Using CP2K with PBE, we obtained the formation energies of 12 crystals that contain aluminium, listed below. Unlike the other columns, the mean atomic mass follows from the composition.

\begin{tabular}{lrr}
\hline
crystal & mean atomic mass (u) & formation energy (eV/atom) \\
\hline
AlGaAg2Te4 (I-4) & 102.86 & -0.410 \\
AlIn6N7 (C2/m) & 58.14 & 0.159 \\
Ba4Nb2AlFeO12 (Amm2) & 50.50 & -2.687 \\
TiAl3CuPt (Amm2) & 64.57 & -0.555 \\
Al2B2SbN3 (Amm2) & 29.92 & -0.201 \\
LaAlNiSb (Pmn2\_1) & 86.59 & -0.486 \\
Al7Cu3Ir2Ru2 (P4mm) & 69.01 & -0.559 \\
Al6Co2Ni3Cu (Cm) & 43.28 & -0.537 \\
Al5CoAg (Cm) & 43.10 & -0.102 \\
MnAl9CdMo (P-6m2) & 42.18 & -0.029 \\
AlGaPN (P-6m2) & 35.42 & -0.059 \\
Al4InN5 (R3m) & 29.28 & -1.027 \\
\hline
\end{tabular}

The mean atomic mass does not follow the formation energy in any obvious way here. In this set, the formation energy spans −2.687 eV/atom (Ba4Nb2AlFeO12) to 0.159 eV/atom (AlIn6N7).